Computed density of states near the Fermi level, degree of spin polarisation near the Fermi level and maximum atomic spin moment of crystals that contain cobalt

This page collects the density of states near the Fermi level, degree of spin polarisation near the Fermi level and maximum atomic spin moment of 12 crystals that contain cobalt, as calculated with PBEsol in GPAW 26.7.0. Structures were not relaxed in these runs but taken from a prior relaxation with LDA. The mean atomic mass was worked out from the formula of each crystal, not from the calculations.

```
crystal    structure  DOS within 0.2 eV of the Fermi level (states/eV per atom)  degree of spin polarisation (%)  max. spin moment of an atom (μB)  mean atomic mass (u)
Fe4Co3Pd       Im-3m                                                       1.04                               72                             2.657                 63.32
CrCoAs        P4/nmm                                                       0.96                               59                             1.850                 61.95
Co2Pd      CdI2 type                                                       0.81                               58                             1.775                 74.76
Co3Au3Sn2        R3m                                                       0.83                               49                             1.583                125.64
TiFeCoRe        P4mm                                                       1.24                               28                             1.513                 87.21
InTlCo4        P-6m2                                                       1.79                               68                             1.443                 92.49
GaInCo4        P-6m2                                                       1.68                               65                             1.312                 70.05
MnCoNi2         C2/m                                                       1.47                               24                             0.831                 57.81
NbAlCo6       P4/mmm                                                       1.21                               28                             0.768                 59.19
AlCo6W        P4/mmm                                                       1.14                               23                             0.463                 70.55
AlCo6Mo       P4/mmm                                                       1.15                               18                             0.321                 59.57
LaCo3B         Pm-3m                                                       0.78                               34                             0.190                 65.30
```

Crystals with a larger maximum atomic spin moment mostly show a higher degree of spin polarisation near the Fermi level as well, with some exceptions. Comparing Co2Pd and InTlCo4 shows an exception. The maximum atomic spin moment is larger for Co2Pd (1.775 μB) than for InTlCo4 (1.443 μB). The degree of spin polarisation near the Fermi level, however, is lower for Co2Pd (58 %) than for InTlCo4 (68 %).

The 3 crystals that contain aluminium have a mean maximum atomic spin moment of 0.517 μB, compared with 1.462 μB for the rest. Fe4Co3Pd has the largest maximum atomic spin moment in the table, at 2.657 μB, while LaCo3B has the smallest maximum atomic spin moment, at 0.190 μB.